Calculated band gaps of crystals that contain cadmium

We calculated the band gaps of 17 crystals that contain cadmium with HSEsol, using the unnamed plane-wave code, and list them in the following table. The structures had been relaxed with r2SCAN before these calculations. The mean atomic mass is not a calculated result but follows from the chemical formula. Whether each of these crystals can actually be made is not settled by such calculations, and some are known only in theory.

| crystal | mean atomic mass (u) | band gap (eV) |
|---|---|---|
| Mg2Zn2CdS5 (Imm2) | 45 | 3.10 |
| Mg3Zn2CdO6 (P31m) | 34 | 2.88 |
| Mg2Zn2CdO5 (Imm2) | 37 | 2.36 |
| Mg2Zn2CdSe5 (Imm2) | 69 | 2.32 |
| Mg2Zn2CdTe5 (Imm2) | 93 | 2.20 |
| MgCdO2 (P3m1) | 42 | 2.15 |
| CdS (wurtzite) | 72 | 2.04 |
| CdSn2O3 (C2/m) | 66 | 1.79 |
| CdO (P4_2/mnm) | 64 | 1.02 |
| CdHg2S3 (Cmc2_1) | 102 | 0.88 |
| Cd3TeS2 (P3m1) | 88 | 0.63 |
| Cd3SeS2 (P-3m1) | 80 | 0.56 |
| CdGeAs2 (I-42d) | 84 | 0.37 |
| In4CdSb4S (R3m) | 109 | 0.16 |
| Cd2SbCl (R3m) | 96 | 0.00 |
| Cd2AsCl (R3m) | 84 | 0.00 |
| Cd2BiCl (R3m) | 117 | 0.00 |

Crystals with a larger band gap tend to have a lower mean atomic mass. Compared with Cd2AsCl, CdHg2S3 has a larger band gap (0.88 eV versus 0.00 eV) and yet a higher mean atomic mass (102 u versus 84 u). The mean band gap is 2.50 eV among the 6 crystals that contain magnesium and 0.68 eV among the rest.